**Calculated shear modulus, minimum optical phonon frequency and band gap of crystals that contain phosphorus**

Here 11 crystals that contain phosphorus are set side by side by their shear modulus, minimum optical phonon frequency and band gap. Every value was computed with PBEsol using VASP.

\begin{tabular}{lrrr}
\hline
crystal & shear modulus (GPa) & min. optical phonon at Γ (cm⁻¹) & band gap (eV) \\
\hline
RbTiPBr2 (P-6m2) & 9 & 67.5 & 0.000 \\
RbMg4As2P (P4/mmm) & 17 & 42.8 & 1.157 \\
Al4Sb2AsP (P3m1) & 33 & 39.0 & 0.288 \\
Al2In3P5 (R3m) & 37 & 40.4 & 1.142 \\
Al4SbAs2P (Cm) & 37 & 59.2 & 0.779 \\
YZnAgP2 (P3m1) & 42 & 81.0 & 0.283 \\
Al3GaInP5 (R3m) & 44 & 48.1 & 1.034 \\
Al2InP2N (Imm2) & 49 & 121.6 & 0.837 \\
AlGaPN (Cm) & 63 & 82.8 & 0.000 \\
NiP2 (Pa-3) & 103 & 159.6 & 0.000 \\
Ta2WMoP4 (Pmm2) & 141 & 73.9 & 0.000 \\
\hline
\end{tabular}

At one end of the range stands Ta2WMoP4, whose shear modulus of 141 GPa is the highest here. At the other end is RbTiPBr2, with 9 GPa. As a rule, crystals with a higher shear modulus here also have a higher minimum optical phonon frequency, though the pattern is not without exceptions. The trend does not always hold. Al2In3P5 has a higher shear modulus than RbTiPBr2 (37 GPa against 9 GPa), yet its minimum optical phonon frequency is lower: 40.4 cm⁻¹ compared with 67.5 cm⁻¹.